### Results for crystals that contain barium: band gaps

My calculations with mBJ in VASP 6.6.1 gave the band gaps of the 11 crystals that contain barium shown in the table. For the geometry of each crystal I used structures relaxed earlier with PBEsol. Unlike the other columns, the mean atomic mass comes from the formula and not from the calculations.

<table>
<tr><th>crystal</th><th>structure</th><th>band gap (eV)</th><th>mean atomic mass (u)</th></tr>
<tr><td>BaWO4</td><td>I4_1/a</td><td>5.55</td><td>64</td></tr>
<tr><td>BaSrZrSnO6</td><td>F-43m</td><td>5.37</td><td>53</td></tr>
<tr><td>BaSrZrHfO6</td><td>Cm</td><td>4.85</td><td>59</td></tr>
<tr><td>Ba2ZrO4</td><td>I4/mmm</td><td>4.00</td><td>61</td></tr>
<tr><td>Ba2YTaO6</td><td>P4/mmm</td><td>3.73</td><td>64</td></tr>
<tr><td>BaSr2TiMoO8</td><td>R3m</td><td>3.39</td><td>45</td></tr>
<tr><td>Ba3ZrTi2O9</td><td>P-3m1</td><td>3.07</td><td>50</td></tr>
<tr><td>Ba2SrTi3O9</td><td>Amm2</td><td>2.96</td><td>43</td></tr>
<tr><td>Ba2TiSnO6</td><td>P4/mmm</td><td>2.79</td><td>54</td></tr>
<tr><td>BaTiO3</td><td>P4mm</td><td>2.78</td><td>47</td></tr>
<tr><td>BaZrAl2O6</td><td>P4/mmm</td><td>2.49</td><td>38</td></tr>
</table>

As far as I can see, the mean atomic mass tends to be higher where the band gap is larger, with some exceptions. An example that breaks the pattern is BaSrZrSnO6 compared with Ba2YTaO6. Its band gap (5.37 eV) is larger than that of Ba2YTaO6 (3.73 eV), and still its mean atomic mass (53 u) is lower than the 64 u of Ba2YTaO6.